Calculated maximum shift of a host atom, defect formation energy and outward shift of the neighbours of point defects in crystals that contain hafnium

Here we collect calculated values of the maximum shift of a host atom, defect formation energy and outward shift of the neighbours for 7 point defects in crystals that contain hafnium. Every value comes from SevenNet-l3i5+D3(BJ) calculations run in SevenNet.

| crystal | crystal structure | defect | max. shift of a host atom (Å) | defect formation energy (eV) | mean outward shift of neighbours (Å) |
|---|---|---|---|---|---|
| Hf3Si3N8 | R3 | Si vacancy, cell of 27 atoms | 1.07 | 7.0 | 0.5 |
| Zr3HfO8 | I-42m | O vacancy (next to 1 Hf and 1 Zr), cell of 23 atoms | 0.12 | 6.1 | -0.1 |
| HfSeS | – | Se vacancy, sheet, cell of 35 atoms | 0.35 | 2.2 | 0.3 |
| ZrHfTi2O8 | Cm | O vacancy (site 1 of 8), cell of 35 atoms | 0.25 | 4.9 | 0.2 |
| HfSnS4 | P-3m1 | S-on-Sn antisite, cell of 24 atoms | 0.13 | 3.5 | -0.1 |
| Hf4TiSe10 | P-3m1 | Se vacancy (site 4 of 5), cell of 59 atoms | 0.27 | 2.4 | 0.3 |
| HfSiO4 | Cmmm | Si vacancy, cell of 23 atoms | 0.57 | 11.9 | 0.4 |

As a general trend, a crystal with a larger outward shift of the neighbours tends to have a larger maximum shift of a host atom too.

Defect energies are for neutral defects, with atoms exchanged with the pure elements.